**Point defects in crystals that contain silicon: outward shift of the neighbours, maximum shift of a host atom and defect formation energy**

This table covers 15 point defects in crystals that contain silicon. For each crystal it gives outward shift of the neighbours, maximum shift of a host atom and defect formation energy. The values come from PET-OMat-S calculations run in UPET 0.3.1.

| crystal | crystal structure | defect | mean outward shift of neighbours (Å) | max. shift of a host atom (Å) | defect formation energy (eV) |
|---|---|---|---|---|---|
| CoNi3Si8 | Cmmm | Si vacancy (next to 4 Ni), cell of 23 atoms | 0.0 | 0.058 | 1.3 |
| Nb3WSi8 | Immm | Nb vacancy (site 1 of 2), cell of 35 atoms | 0.0 | 0.062 | 4.4 |
| WSiGe | I4mm | Ge-on-W antisite, cell of 27 atoms | 0.1 | 0.089 | 3.7 |
| PdPtSi2 | Pmn2_1 | Si vacancy (site 1 of 2), cell of 31 atoms | 0.0 | 0.126 | 1.0 |
| CoNi2Si6 | Immm | Ni vacancy, cell of 35 atoms | -0.1 | 0.150 | 2.5 |
| FePdSi4 | R-3m | Pd-on-Fe antisite, cell of 24 atoms | 0.1 | 0.162 | 0.8 |
| SiSn | zinc blende | Si-on-Sn antisite, cell of 32 atoms | -0.2 | 0.196 | -0.3 |
| TiNiSi2 | P4/mmm | Si-on-Ni antisite, cell of 32 atoms | 0.0 | 0.203 | 1.1 |
| Ti3VSi4 | Pmmm | Si-on-V antisite, cell of 32 atoms | 0.0 | 0.224 | 1.0 |
| V2Mo8Si3Ge3 | C2 | Mo vacancy (9-fold site), cell of 31 atoms | -0.1 | 0.236 | 1.2 |
| Si7Ge6Sn | R3m | Si vacancy (site 7 of 7), cell of 41 atoms | -0.2 | 0.293 | 2.6 |
| Si3Ge | P-4m2 | Si vacancy (next to 4 Si), cell of 63 atoms | -0.4 | 0.406 | 3.4 |
| SiGe3S8 | C2 | S vacancy (site 1 of 4), cell of 23 atoms | -0.4 | 0.578 | 1.3 |
| Mg2SiGeO6 | Cm | Mg vacancy (4-fold site), cell of 29 atoms | -0.2 | 0.731 | 5.9 |
| Si3Sn | P-6m2 | Sn vacancy, cell of 31 atoms | -0.8 | 2.747 | 2.1 |

Of all crystals in the table, the Sn vacancy in Si3Sn has the largest maximum shift of a host atom, with 2.747 Å. The Si vacancy in CoNi3Si8 has the smallest, with 0.058 Å. Sorting by outward shift of the neighbours gives a rough picture of the maximum shift of a host atom. Crystals with a larger outward shift of the neighbours mostly have a smaller maximum shift of a host atom. The tendency does not hold for every pair. For the Pd-on-Fe antisite in FePdSi4, the outward shift of the neighbours is larger than for the Si vacancy in CoNi3Si8 (0.1 Å and 0.0 Å), but the maximum shift of a host atom is larger (0.162 Å and 0.058 Å). A further exception concerns the Si-on-V antisite in Ti3VSi4 and the Ni vacancy in CoNi2Si6. Of the two, the Si-on-V antisite in Ti3VSi4 has the larger outward shift of the neighbours: 0.0 Å compared with -0.1 Å. Yet the maximum shift of a host atom of the Si-on-V antisite in Ti3VSi4 is larger than that of the Ni vacancy in CoNi2Si6: 0.224 Å compared with 0.150 Å. Of the crystals in the table, 3 contain tin. Their mean maximum shift of a host atom is 1.079 Å. For the rest the mean is 0.252 Å. Defect energies are given for atoms exchanged with the pure elements. The defects carry no charge.